Computed formation energy and density for crystals of space group P6_3/mmc

This table gives calculated values, not measured ones: the formation energy and density of 11 crystals of space group P6_3/mmc, obtained with SevenNet-l3i5 in SevenNet 0.13.0. Unlike the other columns, the mean atomic mass requires no calculation beyond the formula.

| crystal | formation energy (eV/atom) | density (g/cm³) | mean atomic mass (u) |
|---|---|---|---|
| Mg2ZnO3 | -2.234 | 3.889 | 27.0 |
| YAlO3 | -3.229 | 4.502 | 32.8 |
| YAl3 | -0.461 | 3.568 | 42.5 |
| Ti2InC | -0.733 | 6.061 | 55.6 |
| BaTiS3 | -1.680 | 3.977 | 56.3 |
| Na2Te | -0.884 | 3.295 | 57.9 |
| CaGa2 | -0.512 | 4.585 | 59.8 |
| RuPbO3 | -0.919 | 9.067 | 71.3 |
| Mn3Ir | -0.202 | 12.594 | 89.3 |
| Ni3W2Si | -0.316 | 12.897 | 95.3 |
| Ga2InAu2 | -0.250 | 10.129 | 129.6 |

Where the mean atomic mass is higher, the density is mostly higher too. Na2Te departs from this tendency: its mean atomic mass is higher than that of YAlO3 (57.9 u against 32.8 u), yet its density is lower (3.295 g/cm³ against 4.502 g/cm³). The lower density of Na2Te comes from the space its atoms occupy. Each takes 29.16 Å³, compared with 12.09 Å³ in YAlO3, which outweighs the higher mean atomic mass of Na2Te.